**Calculated longitudinal speed of sound, phonon-limited resistivity at 300 K and product of resistivity and mean free path for crystals that contain copper**

The table below lists the longitudinal speed of sound, phonon-limited resistivity at 300 K and product of resistivity and mean free path of 10 crystals that contain copper, which I calculated with PBEsol in the unnamed plane-wave code.

```
crystal       structure  longitudinal speed of sound (km/s)  resistivity from phonons at 300 K (μΩ cm)  resistivity × mean free path (×10⁻¹⁶ Ω m²)
InCu2Sn           P-6m2                                4.07                                        5.9                                         9.4
AlCuAg     half-Heusler                                4.12                                        6.0                                         7.0
SrCuAgGe2         I-4m2                                4.33                                       11.7                                        13.6
Cu2AgIr            P3m1                                4.66                                       10.1                                         7.7
NiCu2Pt          I4/mmm                                4.75                                        6.8                                         6.8
Al2CuAg            Pmm2                                5.14                                        8.8                                        13.5
Cu2Ru              Immm                                5.40                                       11.7                                         5.8
TiCu2            P6/mmm                                5.63                                       22.6                                         8.5
TaCo2Cu          P4/mmm                                5.66                                       10.1                                        35.3
Ti2GaCu          P4/mmm                                5.73                                       26.0                                        10.6
```

The longitudinal speed of sound ranges from 4.07 km/s for InCu2Sn to 5.73 km/s for Ti2GaCu. Sorting the table by phonon-limited resistivity at 300 K puts most crystals in a similar order by longitudinal speed of sound, so a higher phonon-limited resistivity at 300 K usually means a higher longitudinal speed of sound. One exception is SrCuAgGe2: its phonon-limited resistivity at 300 K is higher than that of Al2CuAg (11.7 μΩ cm against 8.8 μΩ cm), yet its longitudinal speed of sound is lower (4.33 km/s against 5.14 km/s). Crystals that contain silver (4 of them) average 4.56 km/s in longitudinal speed of sound, while the remaining ones average 5.21 km/s.